The mean nearest-neighbour distance, density and bulk modulus of crystals of space group Pm-3m from calculation

Using VASP 6.6.1, I obtained the mean nearest-neighbour distance, density and bulk modulus of 15 crystals of space group Pm-3m at the AM05 level. These calculated values are listed in the table. Unlike the other columns, the mean atomic mass is not a result of the calculations but is fixed by the formula.

```
crystal	mean nearest-neighbour distance (Å)	density (g/cm³)	bulk modulus (GPa)	mean atomic mass (u)
TaMo3C4	2.1754	10.42	359.6	65
TaV3C4	2.1102	8.43	328.9	48
Ti4C3N	2.1327	5.17	276.4	30
LaB6	1.8464	4.80	180.0	29
YB6	1.8169	3.77	177.0	22
CaB6	1.8625	2.47	151.8	15
BaB6	1.9344	4.39	149.3	29
S	2.5364	3.26	93.3	32
As	2.6890	6.40	90.9	75
Se	2.7869	6.06	78.8	79
La3SnO	2.7028	7.36	75.9	110
La3ZrO	2.7117	6.92	67.1	105
Sb	3.0624	7.04	63.5	122
Sn	3.0348	7.05	53.5	119
Bi	3.2281	10.32	51.3	209
```

Of the crystals in the table, TaMo3C4 has the highest density, 10.42 g/cm³, and CaB6 has the lowest, 2.47 g/cm³. Crystals with a higher mean atomic mass tend to have a higher density as well, although the trend is not strict. The trend breaks down for Sb relative to TaMo3C4. Its mean atomic mass is higher, at 122 u against 65 u, but its density is lower, at 7.04 g/cm³ against 10.42 g/cm³. Sb has heavier atoms than TaMo3C4 and is nevertheless less dense. This is because each atom of Sb occupies 28.72 Å³, compared with 10.30 Å³ in TaMo3C4, which more than offsets the higher mass. Splitting the table, the 4 crystals that contain boron average 3.86 g/cm³ in density, while the others average 7.13 g/cm³.